**Films that contain oxygen: computed work function, mean nearest-neighbour distance, band gap and surface energy**

The table below lists work function, mean nearest-neighbour distance, band gap and surface energy for 10 films that contain oxygen, all calculated with PBEsol in Quantum ESPRESSO.

```
crystal,crystal structure,film,work function (eV),mean nearest-neighbour distance (Å),band gap (eV),surface energy (J/m²)
PbO2(110),rutile,14.1 Å,7.458,2.140,0.00,0.707
TiRuO4(100),P-42_1m,7.0 Å,6.342,1.863,0.00,1.381
IrO2(100),rutile,9.0 Å,6.289,1.946,0.00,2.273
VRuO4(100),Cmmm,9.8 Å,5.265,1.878,0.00,1.083
RuO2(110),Pa-3,6.8 Å,4.902,1.888,0.00,1.901
NbVO4(100),I-4m2,3.9 Å,4.588,1.862,0.00,0.632
MoO2(001),P4_2/mnm,6.7 Å,4.061,1.913,0.00,1.666
TiO(11-20),WC type,8.4 Å,3.828,2.065,0.00,2.455
HfWO4(010),Cmmm,10.4 Å,3.373,1.984,0.00,1.023
Ca2CuO3(001),Immm,6.0 Å,2.647,2.072,0.00,0.859
```

The surface energy is highest for TiO(11-20), at 2.455 J/m², and lowest for NbVO4(100), at 0.632 J/m². Knowing the mean nearest-neighbour distance of a crystal here tells you little about its surface energy. The mean nearest-neighbour distance hardly differs between TiO(11-20) (2.065 Å) and Ca2CuO3(001) (2.072 Å), while the surface energy clearly does (2.455 J/m² and 0.859 J/m²).